**Calculated outward shift of the neighbours and maximum shift of a host atom for tin vacancies**

For 7 tin vacancies we calculated the outward shift of the neighbours and maximum shift of a host atom with GFN1-xTB, using tblite, and the results are collected in the following table.

| crystal | crystal structure | defect | mean outward shift of neighbours (Å) | max. shift of a host atom (Å) |
|---|---|---|---|---|
| SiGeSn2 | P3m1 | Sn vacancy (next to 4 Sn), cell of 31 atoms | -0.84 | 0.997 |
| SiGe6Sn5 | P31m | Sn vacancy (site 2 of 2), cell of 35 atoms | -0.79 | 2.570 |
| SiSn | R3m | Sn vacancy (site 5 of 5), cell of 29 atoms | -0.77 | 2.416 |
| Si4Sn | Cm | Sn vacancy (site 1 of 2), cell of 29 atoms | -0.69 | 0.821 |
| SiGe3Sn4 | Pm | Sn vacancy (site 1 of 4), cell of 31 atoms | -0.32 | 0.383 |
| Ge4Sn | Imm2 | Sn vacancy, cell of 29 atoms | -0.24 | 0.281 |
| Si3Ge3Sn | Imm2 | Sn vacancy (next to 2 Ge and 2 Si), cell of 27 atoms | -0.23 | 0.276 |

Crystals with a larger maximum shift of a host atom mostly have a smaller outward shift of the neighbours. Not every pair fits. The Sn vacancy in SiGe6Sn5 has a maximum shift of a host atom of 2.570 Å and the Sn vacancy in SiGeSn2 one of 0.997 Å, so the maximum shift of a host atom of the Sn vacancy in SiGe6Sn5 is larger, but the outward shift of the neighbours of the Sn vacancy in SiGe6Sn5 is larger: -0.79 Å, compared with -0.84 Å for the Sn vacancy in SiGeSn2.